## Results for point defects in crystals that contain manganese, maximum gap near the Fermi level and maximum atomic spin moment

The table below lists the maximum gap near the Fermi level and maximum atomic spin moment of 11 point defects in crystals that contain manganese, all calculated with HSE06 in VASP 6.6.1. The crystal structures were relaxed beforehand with PBE.

| crystal | crystal structure | defect | max. gap near the Fermi level (eV) | max. spin moment of an atom (μB) |
|---|---|---|---|---|
| MgMnF4 | Cmmm | Mg-on-Mn antisite, cell of 24 atoms | 5.2 | 4.7 |
| MnCO3 | R-3c | Cu-doped, cell of 40 atoms | 3.3 | 4.6 |
| MnNiO3 | R-3 | 25% Mg | 1.1 | 3.2 |
| CsMnI3 | P6_3/mmc | Mn vacancy, cell of 29 atoms | 2.7 | 4.5 |
| Sr2MnO4 | I4/mmm | Cu interstitial, cell of 29 atoms | 0.5 | 3.5 |
| MgMnTe2 | P-4m2 | In-doped, cell of 32 atoms | 1.5 | 4.4 |
| MnCd2S3 | P3m1 | 5.56% In | 1.5 | 4.5 |
| MnO | R-3m | O vacancy, cell of 27 atoms | 2.4 | 4.5 |
| NaMnO2 | P2/c | O interstitial, cell of 33 atoms | 3.6 | 3.7 |
| KMnF3 | cubic perovskite | 25% Cu | 3.2 | 4.6 |
| MnZn5Se6 | Pmm2 | P-doped, cell of 24 atoms | 1.0 | 4.3 |

The Mg-on-Mn antisite in MgMnF4 has the largest maximum gap near the Fermi level in the table at 5.2 eV, while the Cu interstitial in Sr2MnO4 has the smallest at 0.5 eV. Crystals with a larger maximum atomic spin moment tend to have a larger maximum gap near the Fermi level as well, though the trend is not strict. The trend breaks for MnCd2S3 with 5.56% In relative to the O interstitial in NaMnO2, where a larger maximum atomic spin moment (4.5 μB rather than 3.7 μB) comes with a maximum gap near the Fermi level that is smaller, namely 1.5 eV rather than 3.6 eV.